## Aluminium interstitials: calculated maximum gap near the Fermi level and maximum shift of a host atom

Below are calculated values of the maximum gap near the Fermi level and maximum shift of a host atom for 20 aluminium interstitials, obtained with PBEsol in VASP 6.6.1.

| crystal | crystal structure | defect | max. gap near the Fermi level (eV) | max. shift of a host atom (Å) |
|---|---|---|---|---|
| Al2GaIn2P5 | Imm2 | Al interstitial, cell of 31 atoms | 0.703 | 0.199 |
| MgAl2Se2S2 | I4_1md | Al interstitial, cell of 29 atoms | 0.287 | 1.730 |
| Al2CdS4 | spinel | Al interstitial, cell of 29 atoms | 0.987 | 1.743 |
| Al4C3 | R-3m | Al interstitial, +1.5% biaxial strain in the (0001) plane, cell of 50 atoms | 1.053 | 0.234 |
| KAlSiO4 | P6_3 | Al interstitial, cell of 43 atoms | 2.514 | 2.466 |
| AlInCdO4 | Imma | Al interstitial, cell of 29 atoms | 0.732 | 1.578 |
| AlGa4As5 | Imm2 | Al interstitial, cell of 31 atoms | 0.508 | 2.427 |
| AlInO3 | P6_3/mmc | Al interstitial, cell of 31 atoms | 1.541 | 0.883 |
| InAlN2 | I-42d | Al interstitial, cell of 33 atoms | 1.323 | 0.459 |
| AlSb | zinc blende | Al interstitial, cell of 55 atoms | 0.821 | 0.075 |
| Al3BN4 | P-42m | Al interstitial, +2.4% biaxial strain in the (001) plane, cell of 33 atoms | 1.523 | 1.813 |
| GaAl3N4 | P3m1 | Al interstitial, cell of 33 atoms | 1.313 | 1.150 |
| Al2CdSe4 | spinel | Al interstitial, cell of 29 atoms | 0.430 | 1.871 |
| AlGaInSb3 | Imm2 | Al interstitial, +2% biaxial strain in the (100) plane, cell of 31 atoms | 0.260 | 2.655 |
| AlGaIn2Sb4 | Pm | Al interstitial, cell of 33 atoms | 0.260 | 2.665 |
| AlGaO3 | R-3 | Al interstitial, cell of 41 atoms | 2.615 | 0.656 |
| Al4SiO8 | C2/m | Al interstitial, cell of 27 atoms | 1.673 | 1.664 |
| AlGa2N3 | Cm | Al interstitial, cell of 37 atoms | 1.201 | 1.171 |
| Al5GaP6 | Pm | Al interstitial, cell of 25 atoms | 0.547 | 0.183 |
| Al4SbP3 | Cm | Al interstitial, cell of 33 atoms | 0.410 | 0.265 |

Although the maximum shift of a host atom is almost identical for the Al interstitial in KAlSiO4 (2.466 Å) and the Al interstitial in AlGa4As5 (2.427 Å), the maximum gap near the Fermi level is 2.514 eV for the former and 0.508 eV for the latter. The maximum gap near the Fermi level does not follow the maximum shift of a host atom in any evident way here. Taken as a group, the 5 crystals that contain oxygen average 1.815 eV in maximum gap near the Fermi level, against 0.775 eV for all other entries.